This table holds calculated gap between filled and empty levels and maximum atomic spin moment for 7 point defects in crystals that contain magnesium. I ran the calculations in SIESTA at the LDA level. I had relaxed the crystal structures with PBE+D3(BJ) before these calculations.

```
crystal,crystal structure,defect,gap between filled and empty levels (eV),max. spin moment of an atom (μB)
MgCl2,CdI2 type,"Au-doped, cell of 27 atoms",0.05,0.403
MgPbO2,P4mm,"O vacancy, cell of 31 atoms",0.00,0.007
MgPbI4,P-3m1,"I vacancy (next to 3 Pb), cell of 23 atoms",0.13,0.226
MgAl2SiO6,P-3m1,"Mg vacancy, cell of 39 atoms",0.00,0.309
Mg3Cl5F,P3m1,"Cl interstitial, cell of 37 atoms",0.59,0.488
MgI2,CdI2 type,"Mg vacancy, cell of 26 atoms",0.00,0.000
CaMgCl4,C2/m,"Se-doped, cell of 36 atoms",0.26,0.702
```

A mean gap between filled and empty levels of 0.30 eV is found for the 3 crystals that contain chlorine, against 0.03 eV for the remaining ones. As a rule, the maximum atomic spin moment and the gap between filled and empty levels rise together in this table, though not in every case. The tendency does not hold for Au-doped MgCl2 and the I vacancy in MgPbI4. The maximum atomic spin moment of Au-doped MgCl2 is larger (0.403 μB against 0.226 μB), but its gap between filled and empty levels (0.05 eV) is smaller than that of the I vacancy in MgPbI4 (0.13 eV).